The table below lists the maximum gap near the Fermi level and distance to the site's neighbours of 14 point defects in crystals that contain selenium. All values were calculated with PBEsol in VASP.

```
crystal      crystal structure                             defect  max. gap near the Fermi level (eV)  mean distance to neighbours (Å)
HfSe2                        –  Sb-doped, sheet, cell of 36 atoms                               0.253                            2.883
Mg2Cd4TeSe5               P3m1         Be-doped, cell of 48 atoms                               0.264                            2.378
Zn2TeSe                   P3m1                             25% Al                               0.310                            2.577
Sc2Te2Se                     –                    12.5% Ge, sheet                               0.406                            2.556
Cd6Se5S                   P3m1         Te-doped, cell of 36 atoms                               0.490                            2.774
Sb2Te2Se                     –   P-doped, sheet, cell of 35 atoms                               0.759                            2.614
MgCd4Te2Se3                 Cm         Li-doped, cell of 30 atoms                               0.840                            2.581
MgZnSnSe4                  I-4         Ga-doped, cell of 35 atoms                               0.852                            2.434
SnSeS                        –                    14.3% Cl, sheet                               0.890                            2.797
InTlSe2                 I4/mcm                             25% Zn                               0.938                            3.345
WMoSeS3                      –                    16.7% Sc, sheet                               1.057                            2.534
Li2H2SeO5                 P2_1                           12.5% Hg                               1.907                            2.581
MgSe                  wurtzite         Te-doped, cell of 36 atoms                               2.422                            2.743
K2CdSe2O6                 R-3m                             25% Sr                               3.127                            2.865
```

The crystal with the largest distance to the site's neighbours is InTlSe2 with 25% Zn (3.345 Å), and the one with the smallest distance to the site's neighbours is Be-doped Mg2Cd4TeSe5 (2.378 Å). It is natural to ask whether the maximum gap near the Fermi level and the distance to the site's neighbours are linked. For the crystals in this table, there is no clear sign that they are. Taking the mean distance to the site's neighbours over the 5 crystals that contain tellurium gives 2.541 Å. For the remaining crystals, the mean is 2.773 Å.